Crystals of space group P3m1 that contain sulfur: calculated formation energy and maximum zone-centre phonon frequency without LO shift

Calculations with PET-OMat-S+D3(BJ) in UPET supply the formation energy and maximum zone-centre phonon frequency without LO shift of the 8 crystals of space group P3m1 that contain sulfur gathered in the following table. Unlike the other columns, the mean atomic mass comes from the formula, not from the calculations.

\begin{tabular}{lrrr}
\hline
crystal & formation energy (eV/atom) & max. phonon at Γ, no LO shift (cm⁻¹) & mean atomic mass (u) \\
\hline
In4TeSeS2 & -0.4652 & 258.6 & 91.2 \\
In8Se5S3 & -0.5265 & 272.7 & 88.1 \\
HfSeS & -1.5219 & 304.9 & 96.5 \\
Ga8Se5S3 & -0.6089 & 326.2 & 65.6 \\
Zn3HgSeS3 & -0.6234 & 337.3 & 71.5 \\
HfTiS4 & -1.5279 & 354.6 & 59.1 \\
Al4Se3S & -0.7076 & 464.2 & 47.1 \\
Al8Se5S3 & -0.7395 & 469.1 & 44.2 \\
\hline
\end{tabular}

- Where the mean atomic mass is higher, the maximum zone-centre phonon frequency without LO shift is usually lower.
- One exception is HfSeS: its mean atomic mass is higher than that of In4TeSeS2 (96.5 u against 91.2 u), yet its maximum zone-centre phonon frequency without LO shift, 304.9 cm⁻¹, is higher than that of In4TeSeS2, 258.6 cm⁻¹.
- Across the table, the maximum zone-centre phonon frequency without LO shift is highest for Al8Se5S3 (469.1 cm⁻¹) and lowest for In4TeSeS2 (258.6 cm⁻¹).